The calculations used MACE-MPA-0+D3(BJ) as implemented in MACE. They were carried out for 11 crystals that contain sulfur. The table gives the resulting maximum zone-centre phonon frequency without LO shift, density and minimum optical phonon frequency. The column of mean atomic mass was not calculated. It is derived from each formula.

```
crystal      structure  mean atomic mass (u)  max. phonon at Γ, no LO shift (cm⁻¹)  density (g/cm³)  min. optical phonon at Γ (cm⁻¹)
HfSeS             P2/m                  96.5                                   307              7.1                            53.00
Sb4Te4SeS         P2/m                 110.8                                   193              6.2                            49.68
HfSnSe2S2         P3m1                  86.5                                   317              6.1                            15.42
Cd3Hg2SeS4         R3m                  94.6                                   282              6.0                            16.51
Li2Bi2SO3         Imm2                  64.0                                   408              5.8                           −74.27
In4Se3S           C2/m                  91.0                                   268              5.1                            17.61
Ta2Te2S9          Fdd2                  69.7                                   358              5.0                            20.03
Zr3HfS8          P-4m2                  59.1                                   339              4.8                           −28.15
ZrSnS4            P2/m                  56.4                                   323              4.2                            61.34
TiSnS4           P-3m1                  49.1                                   361              4.0                            37.28
Mg2Al2Te2S3      P-3m1                  50.4                                   546              3.5                            31.85
```

Sorted by maximum zone-centre phonon frequency without LO shift, the table starts with Sb4Te4SeS at 193 cm⁻¹. It ends with Mg2Al2Te2S3 at 546 cm⁻¹. In most pairs of crystals, the one with the higher mean atomic mass has the lower maximum zone-centre phonon frequency without LO shift. An exception appears with HfSeS and In4Se3S. With 96.5 u, HfSeS has the higher mean atomic mass, while In4Se3S has 91.0 u. The maximum zone-centre phonon frequency without LO shift of HfSeS, 307 cm⁻¹, is higher than the 268 cm⁻¹ of In4Se3S. Negative entries in the phonon table stand for imaginary frequencies. An imaginary frequency means that the structure is not stable in this form.